Surface energy and mean nearest-neighbour distance for a set of films that contain titanium

SevenNet was used to compute the surface energy and mean nearest-neighbour distance of 14 films that contain titanium with SevenNet-l3i5. The table collects the results.

| crystal | crystal structure | film | surface energy (J/m²) | mean nearest-neighbour distance (Å) |
|---|---|---|---|---|
| BaSrTiO4(100) | I4mm | 9.8 Å | 0.9 | 2.150 |
| Sr2TiSnO6(100) | I4/m | 8.5 Å | 1.0 | 2.058 |
| TiPd3(111) | Cu3Au type | 8.9 Å | 1.2 | 2.608 |
| TiSi(010) | Cmmm | 12.3 Å | 1.2 | 2.636 |
| TiZn(110) | CsCl type | 11.0 Å | 1.4 | 2.698 |
| Ti2O(10-10) | CdI2 type | 12.9 Å | 1.5 | 2.093 |
| Ti2Co2NiSi4(11-20) | P3m1 | 3.7 Å | 1.7 | 2.244 |
| Ti3MoN2(100) | Imm2 | 8.3 Å | 1.8 | 2.033 |
| TiSi2(001) | Cmcm | 5.4 Å | 1.8 | 2.575 |
| Ti5WC6(100) | C2/m | 6.4 Å | 1.9 | 2.146 |
| TiNi2W(110) | P4/mmm | 3.7 Å | 2.2 | 2.534 |
| TiB(001) | Pnma | 9.1 Å | 2.9 | 2.023 |
| TiTaC2(11-20) | R-3m | 4.6 Å | 3.2 | 2.152 |
| TiW6(110) | C2/m | 13.0 Å | 4.1 | 2.582 |

The surface energy and the mean nearest-neighbour distance show no clear link in this table.